The table lists the density of states near the Fermi level, density, volume per atom and formation energy of 10 crystals that contain nitrogen. We calculate all values with r2SCAN+rVV10 in VASP 6.6.1.

```
crystal           DOS within 0.2 eV of the Fermi level (states/eV per atom)  density (g/cm³)  volume per atom (Å³)  formation energy (eV/atom)
ZrVN2 (P-6m2)                                                          0.48             6.91                  10.2                       -1.49
TaW2N3 (P-6m2)                                                         0.40            15.82                  10.3                       -0.63
HfTiN2 (P4/mmm)                                                        0.39             9.97                  10.6                       -2.04
ZrCrN2 (P-6m2)                                                         0.34             6.66                  10.7                       -1.09
Zr2TaNbN4 (Pmm2)                                                       0.31             9.40                  11.3                       -1.67
HfMoN2 (P-3m1)                                                         0.30            11.59                  10.8                       -1.09
ZrHfN2 (P-6m2)                                                         0.26            10.54                  11.7                       -2.04
ZnSnN2 (P-6m2)                                                         0.23             6.03                  14.6                        0.64
Ga2IN (P-6m2)                                                          0.15             5.42                  21.5                       -0.03
HfMoN2 (Pmm2)                                                          0.06            11.63                  10.8                       -1.30
```

The density of states near the Fermi level and the volume per atom mostly move in opposite directions: a higher density of states near the Fermi level usually comes with a smaller volume per atom. ZrHfN2 does not follow this trend. Its density of states near the Fermi level is higher than that of HfMoN2 (Pmm2) (0.26 states/eV per atom against 0.06 states/eV per atom), but its volume per atom is larger (11.7 Å³ against 10.8 Å³). The density of states near the Fermi level ranges from 0.06 states/eV per atom for HfMoN2 (Pmm2) up to 0.48 states/eV per atom for ZrVN2.